Calculated band gaps of crystals of space group Amm2

Set: 11 crystals of space group Amm2. Quantities: band gaps. Source: r2SCAN calculations in VASP. Structures come from an earlier relaxation with r2SCAN+rVV10. The mean atomic mass was not computed in these runs. It is set by the composition.

```
crystal  mean atomic mass (u)  band gap (eV)
Pb2SeS                 131.36           1.19
SnPbSe2                120.96           0.61
Sn2SeS                  87.11           0.38
Cd2SeS                  83.96           0.31
Sr3PbO4                 66.76           2.22
Ge2SeS                  64.07           0.57
B4SbN3                  25.88           0.00
Al2PN                   24.74           0.61
B4AsN3                  20.02           0.31
B2PN                    16.65           0.63
B4PN3                   14.53           1.20
```

The mean atomic mass gives no useful guide to the band gap for these crystals. The band gap is largest for Sr3PbO4 and smallest for B4SbN3. The two values are 2.22 eV and 0.00 eV. Ge2SeS 0.57 eV, Sn2SeS 0.38 eV, Pb2SeS 1.19 eV. Here one element moves down its group, but the band gap neither rises nor falls all the way. Among the 3 crystals that contain lead, the mean band gap is 1.34 eV. Among the others it is 0.50 eV.